Computed values of band gaps for crystals that contain zinc

Using HSEsol in the unnamed plane-wave code, the band gaps were calculated for 9 crystals that contain zinc, and these values make up the table below. Before these calculations, the structures of the crystals had been relaxed with a different method, PBE. The mean atomic mass is included for comparison, and it is obtained from the chemical formula rather than from the calculations.

| crystal | structure | band gap (eV) | mean atomic mass (u) |
|---|---|---|---|
| BaCaZnN2 | Cmcm | 1.53 | 54.16 |
| ZnO | wurtzite | 2.30 | 40.69 |
| InGaZnO4 | R3m | 2.69 | 44.85 |
| Zn2NiO3 | P-3m1 | 2.70 | 39.57 |
| MgZn2O3 | P3m1 | 2.79 | 33.84 |
| MgZn2O3 | P2/m | 2.96 | 33.84 |
| MgZn2O3 | P2_1/m | 3.35 | 33.84 |
| Sc2ZnO4 | spinel | 4.71 | 31.33 |
| CsLiZnF4 | P4/mmm | 6.02 | 40.17 |

There is a tendency in the table for a larger band gap to go together with a lower mean atomic mass, even if not every crystal fits it. One exception can be seen when comparing CsLiZnF4 with MgZn2O3 (P3m1). Although CsLiZnF4 has the larger band gap (6.02 eV against 2.79 eV), its mean atomic mass of 40.17 u is higher than that of MgZn2O3 (P3m1), which is 33.84 u. The band gap ranges from 1.53 eV for BaCaZnN2, which has the smallest band gap, up to 6.02 eV for CsLiZnF4, which has the largest band gap.